Minimum direct gap and ionisation energy of films that contain strontium

This brief covers 8 films that contain strontium. For each, it gives minimum direct gap and ionisation energy. The values come from PBE0@PBE calculations run in GPAW. Structure relaxation used a different method: PBE.

| crystal | crystal structure | film | minimum direct gap (eV) | ionisation energy (eV) |
|---|---|---|---|---|
| SrCa2F6(110) | – | 10 Å, F at the surface | 9.29 | 10.076 |
| SrCa2Br2F4(110) | – | 10 Å, Br at the surface | 6.21 | 8.825 |
| SrMoO4(001) | I4_1/a | 9.1 Å | 6.24 | 8.800 |
| SrPbCl4(11-20) | R-3m | 5.0 Å | 6.07 | 8.295 |
| SrCaH4(100) | Pmn2_1 | 7.5 Å | 4.85 | 5.364 |
| SrS(110) | rock salt | 10.7 Å | 3.64 | 5.125 |
| SrZnPF(100) | P4/nmm | 8.1 Å | 2.73 | 4.771 |
| SrMg2N2(11-20) | P-3m1 | 7.3 Å | 2.30 | 4.509 |

For ionisation energy, SrCa2F6(110) leads with 10.076 eV. SrMg2N2(11-20) comes last with 4.509 eV. The ionisation energy and the minimum direct gap tend to rise together. Crystals with a higher ionisation energy mostly have a larger minimum direct gap. SrCa2Br2F4(110) goes against this trend. Its ionisation energy is higher than that of SrMoO4(001), 8.825 eV against 8.800 eV. Yet its minimum direct gap is smaller, 6.21 eV against 6.24 eV.